Elastic constant C12 and heat capacity at 300 K computed for crystals with the zinc-blende structure

For 10 crystals with the zinc-blende structure we compute the elastic constant C12 and heat capacity at 300 K with PET-OMAD-S, using UPET 0.3.1, and collect the results in the table below.

```
crystal  C12 (GPa)  isobaric heat capacity at 300 K (J/(K·mol of atoms))
GeSn          37.8                                                  23.8
MgSe          40.2                                                  23.2
SiSn          42.5                                                  22.5
CdS           54.0                                                  23.2
GaP           58.1                                                  22.0
BP            89.0                                                  15.1
SnC           92.6                                                  18.6
MgO          101.6                                                  18.5
GeC          111.1                                                  16.6
GaN          138.8                                                  18.0
```

Among these crystals, GaN has the highest elastic constant C12, 138.8 GPa, and GeSn the lowest, 37.8 GPa. On the whole, the heat capacity at 300 K falls as the elastic constant C12 rises, although the trend admits exceptions. One exception concerns MgO and BP: MgO has the higher elastic constant C12, 101.6 GPa compared with 89.0 GPa, but its heat capacity at 300 K, 18.5 J/(K·mol of atoms), is higher than the 15.1 J/(K·mol of atoms) of BP.